The table below collects the calculated bulk modulus, shear modulus and density of 12 crystals of three elements, obtained with PBE in VASP 6.6.1.

| crystal | bulk modulus (GPa) | shear modulus (GPa) | density (g/cm³) |
|---|---|---|---|
| NaHgSb (P6_3/mmc) | 23 | 8.40 | 6.3 |
| CoPdSi (half-Heusler) | 173 | 58.95 | 7.7 |
| SiGe5N8 (F-43m) | 228 | 171.87 | 6.0 |
| Ga4InP5 (Imm2) | 72 | 46.04 | 4.2 |
| LiGa2Pt (Heusler) | 102 | 31.72 | 9.6 |
| HfWTe8 (P422) | 34 | 20.76 | 7.5 |
| Mg3ZnSe4 (Cm) | 47 | 17.54 | 3.6 |
| ZrPtSi2 (Pmn2_1) | 159 | 50.39 | 8.9 |
| Al2AsP (P2_13) | 72 | 46.11 | 3.3 |
| Si2PbC3 (P3m1) | 155 | 109.92 | 6.4 |
| AlGaO3 (R32) | 214 | 110.92 | 5.1 |
| Ga2HgSe4 (I-4) | 31 | 18.33 | 5.7 |

The density ranges from 3.3 g/cm³ for Al2AsP to 9.6 g/cm³ for LiGa2Pt. Across these crystals, the density does not follow the bulk modulus in any evident way.